Listed here are mean nearest-neighbour distance and minimum optical phonon frequency for 17 crystals of space group R32. They were obtained from calculations with MACE at the MACE-MPA-0 level.

| crystal | mean nearest-neighbour distance (Å) | min. optical phonon at Γ (cm⁻¹) |
|---|---|---|
| Ba2Au3Sb3O8 | 2.264 | −190.4 |
| LaGa2BiO6 | 2.083 | −124.3 |
| CaRu2SnO6 | 2.073 | −175.9 |
| ScFeO3 | 2.040 | 129.3 |
| LaSc2TiO6 | 2.026 | −223.3 |
| Sc2NbPbO6 | 2.022 | −251.0 |
| SrAl2PbO6 | 2.016 | −141.0 |
| SrZrAl2O6 | 1.977 | −235.9 |
| LaScAl2O6 | 1.977 | −226.9 |
| CrCoO3 | 1.968 | 158.2 |
| CaZrAl2O6 | 1.952 | −209.8 |
| MgAl2SnO6 | 1.929 | −223.2 |
| MgZrAl2O6 | 1.926 | −203.5 |
| SrTiAl2O6 | 1.914 | −349.6 |
| MgNbAl2O6 | 1.914 | −260.6 |
| Sc5BN6 | 1.873 | 68.7 |
| LaIn2BO6 | 1.854 | −75.8 |

Ba2Au3Sb3O8 has the largest mean nearest-neighbour distance in this set (2.264 Å). The smallest value is that of LaIn2BO6 (1.854 Å). The minimum optical phonon frequency and the mean nearest-neighbour distance show no consistent trend with respect to each other here. Following the usual convention, the table reports imaginary phonon frequencies as negative values. A structure with at least one such frequency is not stable in this form.